The table below lists the density, elastic constant C44 and elastic constant C11 of 14 crystals that contain copper, all of which I calculated with PET-MAD-S 1.6 in UPET 0.3.1.

```
crystal         structure  density (g/cm³)  C44 (GPa)  C11 (GPa)
InCuAu2           Heusler           14.024         21     117.58
InCu2Pd2SnBi2        P3m1           10.005         39     108.68
Cu3Pd          Cu3Au type            9.976         81     177.22
Hf2CuAuSi4          P-4m2            9.543         91     222.69
InCu3          Cu3Au type            9.164         68     147.68
CuAgSn                R3m            8.858         34     102.82
V3ZnCu3Pd            P4mm            8.304         94     190.03
Mg2Cu5             I4/mmm            6.422         72     101.75
In2CuBiSe2          I-4m2            6.357         26      80.46
Cu4Br3Cl            Pm-3m            5.973          9      83.77
Cu2NF               P-4m2            5.793          3     129.40
CuAgCl2            P4/mmm            5.263          4      59.67
NaCuI2             P4/mmm            5.129         13      53.92
LaCuNCl               R3m            4.564          4      84.42
```

I see a general tendency for the elastic constant C11 to be higher in crystals whose density is higher. InCu2Pd2SnBi2 has a higher density than V3ZnCu3Pd (10.005 g/cm³ against 8.304 g/cm³), yet its elastic constant C11 is lower: 108.68 GPa against 190.03 GPa. The density ranges from 4.564 g/cm³ for LaCuNCl to 14.024 g/cm³ for InCuAu2. Among the crystals that contain chlorine, 3 in all, the density averages 5.267 g/cm³. The remaining crystals average 8.507 g/cm³.